Crystals of space group Cm that contain tellurium and their calculated lattice parameter b and volume per atom

The following table holds calculated values. It gives the lattice parameter b and volume per atom for 11 crystals of space group Cm that contain tellurium. The calculations used LDA in the unnamed plane-wave code.

| crystal | b (Å) | volume per atom (Å³) |
|---|---|---|
| Mg3Pb5Te6Se2 | 4.35 | 31.9 |
| Zn2CdHg2Te5 | 4.41 | 30.5 |
| Cd3Hg2Te3S2 | 4.36 | 29.1 |
| Ba2Ge2Te3Se3 | 4.17 | 29.0 |
| MgCd2Hg2Te3S2 | 4.35 | 28.7 |
| Mg2CdHg2Te3S2 | 4.35 | 28.6 |
| Sc3BiTe5Se | 3.88 | 27.9 |
| Ge2Pb2Te3Se3 | 4.06 | 26.3 |
| Ge2Pb2Te3SeS2 | 3.53 | 26.0 |
| Ge2Sn2Te3Se3 | 4.02 | 25.2 |
| Ge2Pb2Te3S3 | 3.73 | 25.0 |

In most cases, the crystal with the larger lattice parameter b also has the larger volume per atom. Cd3Hg2Te3S2 and Mg3Pb5Te6Se2 form an exception. Cd3Hg2Te3S2 has the larger lattice parameter b of the two, with 4.36 Å against 4.35 Å. Its volume per atom, however, is smaller, with 29.1 Å³ against 31.9 Å³. Zn2CdHg2Te5 has the largest lattice parameter b in the table, at 4.41 Å. Ge2Pb2Te3SeS2 has the smallest, at 3.53 Å. The mean lattice parameter b is 4.37 Å for the 4 crystals that contain cadmium. It is 3.96 Å for all other crystals.